Formation energy, lattice parameter a and density of states near the Fermi level across crystals of space group F-43m that contain lanthanum

Below are 9 crystals of space group F-43m that contain lanthanum. The formation energy, lattice parameter a and density of states near the Fermi level shown for them are PBEsol results from VASP 6.6.1. One column is different. The mean atomic mass comes from the formula, not from the calculations.

```json
[
  {"crystal": "CsLaTiNbO6", "formation energy (eV/atom)": -2.8585, "a (Å)": 8.0225, "mean atomic mass (u)": 51, "DOS within 0.2 eV of the Fermi level (states/eV per atom)": 0.223},
  {"crystal": "LiLaTiNbO6", "formation energy (eV/atom)": -2.9592, "a (Å)": 7.8266, "mean atomic mass (u)": 38, "DOS within 0.2 eV of the Fermi level (states/eV per atom)": 0.205},
  {"crystal": "KLaTiNbO6", "formation energy (eV/atom)": -3.0105, "a (Å)": 7.8925, "mean atomic mass (u)": 41, "DOS within 0.2 eV of the Fermi level (states/eV per atom)": 0.209},
  {"crystal": "BaLaCd4", "formation energy (eV/atom)": -0.2871, "a (Å)": 8.6286, "mean atomic mass (u)": 121, "DOS within 0.2 eV of the Fermi level (states/eV per atom)": 0.687},
  {"crystal": "RbLaTiNbO6", "formation energy (eV/atom)": -2.9632, "a (Å)": 7.9370, "mean atomic mass (u)": 46, "DOS within 0.2 eV of the Fermi level (states/eV per atom)": 0.214},
  {"crystal": "SrLaCd4", "formation energy (eV/atom)": -0.3219, "a (Å)": 8.5060, "mean atomic mass (u)": 113, "DOS within 0.2 eV of the Fermi level (states/eV per atom)": 0.551},
  {"crystal": "NaLaTiNbO6", "formation energy (eV/atom)": -2.9914, "a (Å)": 7.8461, "mean atomic mass (u)": 40, "DOS within 0.2 eV of the Fermi level (states/eV per atom)": 0.206},
  {"crystal": "BaLi4La", "formation energy (eV/atom)": 0.1180, "a (Å)": 8.8200, "mean atomic mass (u)": 51, "DOS within 0.2 eV of the Fermi level (states/eV per atom)": 1.127},
  {"crystal": "CaLaCd4", "formation energy (eV/atom)": -0.3429, "a (Å)": 8.3938, "mean atomic mass (u)": 105, "DOS within 0.2 eV of the Fermi level (states/eV per atom)": 0.497}
]
```

In the table, BaLi4La has the largest lattice parameter a. That value is 8.8200 Å. At the other end sits LiLaTiNbO6, with 7.8266 Å. Sort the crystals by lattice parameter a. Then sort them by density of states near the Fermi level. You get exactly the same order, with no exception. Take this series: CaLaCd4 8.3938 Å, SrLaCd4 8.5060 Å, BaLaCd4 8.6286 Å. One element steps down its group. With each step the lattice parameter a increases. Now split the table. 5 crystals contain niobium. Their mean lattice parameter a is 7.9049 Å. The others average 8.5871 Å.